The 13 crystals of four elements in the table were treated with PET-MAD-S 1.6 in UPET 0.3.1, and their volume per atom and bulk modulus are given as calculated.

| crystal | volume per atom (Å³) | bulk modulus (GPa) |
|---|---|---|
| Sc3AlGa2N6 (P3m1) | 12.695 | 161.7 |
| CsNaGeCl6 (F-43m) | 29.960 | 18.4 |
| Ti2NbVN4 (C2/m) | 9.614 | 269.2 |
| Zn2AlAgSe4 (I-42m) | 23.642 | 58.0 |
| SnPb3Te2Se2 (I4/mmm) | 31.963 | 42.6 |
| TiTa2MoSi8 (Pmm2) | 14.240 | 151.5 |
| Ti4Ru2C3N3 (Pm) | 10.047 | 246.1 |
| Zr2NbSiN2 (Cm) | 15.373 | 118.2 |
| Ga10SbAs2P7 (Pm) | 21.507 | 71.1 |
| Na4Ag2SbAs (Amm2) | 24.447 | 26.7 |
| CdSnPb2S4 (P4/mmm) | 24.772 | 59.9 |
| ScAlIn4As6 (P3m1) | 27.479 | 59.0 |
| MgHgTeSe (R3m) | 31.115 | 41.7 |

Crystals with a larger volume per atom tend to have a lower bulk modulus. Compared with CsNaGeCl6, SnPb3Te2Se2 has a larger volume per atom (31.963 Å³ against 29.960 Å³) but a higher bulk modulus (42.6 GPa against 18.4 GPa), contrary to the trend.

Comparing CdSnPb2S4 with Zn2AlAgSe4 gives a further deviation, since CdSnPb2S4 combines the larger volume per atom (24.772 Å³, against 23.642 Å³ for Zn2AlAgSe4) with the higher bulk modulus (59.9 GPa, against 58.0 GPa). At the top of the bulk modulus scale stands Ti2NbVN4 with 269.2 GPa, at the bottom CsNaGeCl6 with 18.4 GPa. The 3 crystals that contain titanium have a mean bulk modulus of 222.3 GPa, the others one of 65.7 GPa.